Calculated minimum direct gap and effective electron mass of crystals that contain oxygen

We calculate the minimum direct gap and effective electron mass of 6 crystals that contain oxygen with RPBE in GPAW 26.7.0, and the following table reports the results. We take the crystal structures from relaxations carried out beforehand with LDA.

| crystal | structure | minimum direct gap (eV) | electron mass (mₑ) |
|---|---|---|---|
| MgZn2CdO4 | Pmm2 | 0.924 | 0.19 |
| MoO3 | Pna2_1 | 1.425 | 0.44 |
| MgZn2O3 | Imm2 | 1.659 | 0.25 |
| AlIn3O6 | R3 | 2.197 | 0.23 |
| SnSiO4 | P-6m2 | 3.096 | 0.57 |
| Si2CO6 | C2 | 6.865 | 0.55 |

The effective electron mass spans a range from 0.19 mₑ for MgZn2CdO4 to 0.57 mₑ for SnSiO4. The minimum direct gap and the effective electron mass largely move together: where the minimum direct gap is larger, the effective electron mass is usually larger too. Compare AlIn3O6 with MoO3. The minimum direct gap of AlIn3O6 is larger (2.197 eV against 1.425 eV), while its effective electron mass is smaller (0.23 mₑ against 0.44 mₑ).